**Mean nearest-neighbour distance and work function for a set of films with (111) faces**

Calculations with PBE in Quantum ESPRESSO 7.5 were carried out for 15 films with (111) faces, and the resulting mean nearest-neighbour distance and work function are tabulated below.

| crystal | crystal structure | film | mean nearest-neighbour distance (Å) | work function (eV) |
|---|---|---|---|---|
| NiSi2(111) | fluorite | 15.7 Å | 2.34 | 4.598 |
| LaIn3(111) | Cu3Au type | 5.5 Å | 3.10 | 3.356 |
| Ti3Sn(111) | Cu3Au type | 9.6 Å | 2.81 | 4.310 |
| Sn(111) | fcc | 5.6 Å | 3.24 | 3.968 |
| W(111) | – | 7 Å, W at the surface | 2.61 | 4.284 |
| Zr3Al(111) | Cu3Au type | 10.1 Å | 3.01 | 4.088 |
| Ag(111) | fcc | 9.6 Å | 2.92 | 4.501 |
| CoSi2(111) | fluorite | 12.4 Å | 2.30 | 4.996 |
| Ru(111) | fcc | 8.8 Å | 2.61 | 4.920 |
| GaFe3(111) | Cu3Au type | 8.4 Å | 2.53 | 4.742 |
| Cu3Pt(111) | Cu3Au type | 4.3 Å | 2.57 | 5.050 |
| Tl(111) | bcc | 12.6 Å | 3.38 | 3.618 |
| LiCd(111) | Fd-3m | 7.8 Å | 2.78 | 2.989 |
| Ir(111) | fcc | 4.5 Å | 2.67 | 5.439 |
| In(111) | – | 8 Å, In at the surface | 3.17 | 3.830 |

As a rule, though not without exceptions, the mean nearest-neighbour distance is smaller for those crystals whose work function is larger. If Ir(111) is compared with NiSi2(111), the tendency is seen to be reversed. The work function of Ir(111) (5.439 eV) is larger than that of NiSi2(111) (4.598 eV), whereas its mean nearest-neighbour distance (2.67 Å) is larger than that of NiSi2(111) (2.34 Å). The work function ranges from 2.989 eV for LiCd(111) to 5.439 eV for Ir(111).